We calculate density of states near the Fermi level and Fermi velocity for 14 crystals of three elements with PBEsol, running Elk, and list the results below. We take structures that were relaxed beforehand with PBE, not with the method of these calculations. The column of mean atomic mass comes from the chemical formula alone.

| crystal | structure | mean atomic mass (u) | DOS within 0.2 eV of the Fermi level (states/eV per atom) | mean Fermi velocity (×10⁵ m/s) |
|---|---|---|---|---|
| LiGa2Pd | Heusler | 63 | 0.3 | 10.0 |
| TaNbC2 | P4/mmm | 74 | 0.3 | 8.5 |
| HfTaC2 | P4/mmm | 96 | 0.3 | 7.8 |
| VMoC2 | P4/mmm | 43 | 0.6 | 5.3 |
| NbVC2 | P4/mmm | 42 | 0.5 | 5.0 |
| ZrMoN2 | R-3m | 54 | 0.5 | 4.8 |
| ZrWS2 | Pmm2 | 85 | 0.5 | 4.6 |
| MnInNi2 | Heusler | 72 | 0.7 | 4.6 |
| TiVC2 | R-3m | 31 | 0.4 | 4.1 |
| ZrSbS2 | Pmm2 | 69 | 0.6 | 3.8 |
| TaNiSi | half-Heusler | 89 | 0.7 | 3.7 |
| NiRhRu2 | P3m1 | 91 | 1.3 | 3.2 |
| TiTaC | P3m1 | 80 | 1.0 | 2.6 |
| ScAlAu | half-Heusler | 90 | 1.3 | 2.2 |

The Fermi velocity spans from 2.2 ×10⁵ m/s for ScAlAu to 10.0 ×10⁵ m/s for LiGa2Pd. The density of states near the Fermi level and the Fermi velocity tend to move in opposite directions: a higher density of states near the Fermi level usually comes with a lower Fermi velocity. Compare VMoC2 with TiVC2: the density of states near the Fermi level of VMoC2 is higher (0.6 states/eV per atom against 0.4 states/eV per atom), and still its Fermi velocity is higher, at 5.3 ×10⁵ m/s against 4.1 ×10⁵ m/s.